## The density, band gap and isotopically pure lattice thermal conductivity at 300 K of selected crystals of space group P-43m, as calculated

The data set covers 8 crystals of space group P-43m. For each of them the density, band gap and isotopically pure lattice thermal conductivity at 300 K were calculated in the unnamed code with PBEsol, and the results are listed in the table.

| crystal | density (g/cm³) | band gap (eV) | lattice thermal conductivity at 300 K, single isotopes (W/(m K)) |
|---|---|---|---|
| Cd4TeS3 | 5.2 | 0.6 | 5.58 |
| Zn3HgTe4 | 6.4 | 0.6 | 3.77 |
| Cd4Te3S | 5.7 | 0.5 | 3.72 |
| GaAl3As4 | 4.1 | 1.1 | 38.98 |
| In4Sb3As | 5.7 | 0.0 | 9.53 |
| Si7Ge | 2.7 | 0.3 | 60.21 |
| Si3Ge5 | 4.3 | 0.3 | 67.99 |
| ZnHg3Te4 | 7.5 | 0.0 | 1.59 |

Across the table, crystals with a higher isotopically pure lattice thermal conductivity at 300 K tend to have a lower density, although the trend is not strict. One departure from this trend is Zn3HgTe4: its isotopically pure lattice thermal conductivity at 300 K of 3.77 W/(m K) is higher than that of Cd4Te3S (3.72 W/(m K)), yet its density, 6.4 g/cm³, is higher than the 5.7 g/cm³ of Cd4Te3S. Calculated with PBEsol, band gaps are usually somewhat smaller than their measured counterparts.